## Comparing density, maximum zone-centre phonon frequency without LO shift and volume per atom across crystals of four elements

Below, the table shows the density, maximum zone-centre phonon frequency without LO shift and volume per atom of 11 crystals of four elements, as we calculate them with SevenNet-l3i5 in SevenNet.

```
crystal	density (g/cm³)	max. phonon at Γ, no LO shift (cm⁻¹)	volume per atom (Å³)
KNaMgF4 (I4mm)	2.68	494	14.371
ZrSiN2F2 (Fdd2)	4.15	1026	12.347
GaInSbP (Pmm2)	5.00	319	27.984
Gd2MnFeSi2 (P-4m2)	7.29	364	18.286
Mg2Cd3Te4Se (Cm)	4.75	244	34.126
MgZn2CuO4 (P3m1)	4.81	528	12.195
ZrHfTiN3 (Imm2)	8.84	515	11.263
Mg2ZrTiO6 (I4mm)	3.34	814	14.106
SiGeSn4O8 (P3m1)	4.95	837	16.854
Sc2GaInS6 (R3)	3.66	329	21.173
NaScHf2O6 (I-42m)	6.91	818	12.526
```

- Of all the crystals here, ZrSiN2F2 shows the highest maximum zone-centre phonon frequency without LO shift, at 1026 cm⁻¹, while Mg2Cd3Te4Se shows the lowest maximum zone-centre phonon frequency without LO shift, at 244 cm⁻¹.
- Crystals with a higher maximum zone-centre phonon frequency without LO shift tend to have a smaller volume per atom.
- The trend breaks for SiGeSn4O8 and ZrHfTiN3. Although the maximum zone-centre phonon frequency without LO shift of SiGeSn4O8 is higher (837 cm⁻¹, compared with 515 cm⁻¹ for ZrHfTiN3), the volume per atom of SiGeSn4O8 is larger (16.854 Å³, compared with 11.263 Å³).
- The mean maximum zone-centre phonon frequency without LO shift is 785 cm⁻¹ for the 3 crystals that contain zirconium, compared with 492 cm⁻¹ for the rest of the table.